Each row of the table is one of 6 single layers, and the columns give its effective electron mass and minimum direct gap. The numbers were calculated in VASP 6.6.1 with r2SCAN. All crystal structures were first relaxed with PBE, and the calculations were then done on those structures.

```
crystal   electron mass (mₑ)  minimum direct gap (eV)
GePb3Se4                 0.2                    1.191
GePbO2                   0.7                    3.220
BiSbSe3                  0.1                    1.272
InSbSe3                  0.2                    1.454
Sn2BrN                   0.3                    0.939
HfSnSeS3                 0.3                    0.533
```

The minimum direct gap and the effective electron mass do not follow each other in any clear way here. The largest minimum direct gap here is that of GePbO2, 3.220 eV, and the smallest is that of HfSnSeS3, 0.533 eV.